Calculated elastic constant C12, volume per atom, elastic constant C44 and transverse speed of sound across crystals that contain silicon

The table below lists elastic constant C12, volume per atom, elastic constant C44 and transverse speed of sound for 10 crystals that contain silicon, all calculated with PBE in CP2K.

```
crystal	C12 (GPa)	volume per atom (Å³)	C44 (GPa)	transverse speed of sound (km/s)
SiPbC2 (I-42d)	81.4	14.19	147.21	3.83
Si3Sn5 (P-43m)	31.2	30.26	37.61	2.59
CoNiSi (half-Heusler)	148.0	13.00	22.32	1.48
Pd2SiGe (P4/mmm)	116.5	15.35	23.94	1.60
Si2Ge3Sn (P3m1)	33.1	24.71	39.52	3.12
SiCO4 (F-43m)	146.8	13.64	94.63	5.65
ZrHfTiSiO8 (I-4m2)	83.7	11.70	51.95	3.56
Sc3AlSi (Pm-3m)	7.3	24.60	23.97	3.95
SiGe7Sn2 (R3m)	30.4	26.09	33.45	2.71
CrSi2 (P6_222)	64.8	11.85	154.83	5.58
```

For the elastic constant C44, the extremes are CrSi2 (154.83 GPa) and CoNiSi (22.32 GPa). If you compare crystals two at a time, the one with the higher elastic constant C44 mostly also has the higher transverse speed of sound. Look at Si2Ge3Sn and Sc3AlSi to see that the rule is not strict: Si2Ge3Sn has a higher elastic constant C44 (39.52 GPa against 23.97 GPa), but a lower transverse speed of sound (3.12 km/s against 3.95 km/s). For Pd2SiGe the elastic constant C44 is 23.94 GPa, for Sc3AlSi it is 23.97 GPa, which is nearly the same. The transverse speed of sound, however, is 1.60 km/s for Pd2SiGe and 3.95 km/s for Sc3AlSi. If we split the table, the 3 crystals that contain germanium average 32.30 GPa in elastic constant C44, the remaining ones 76.07 GPa. Keep in mind that volumes from PBE tend to be slightly larger than measured ones, which makes the densities slightly too low.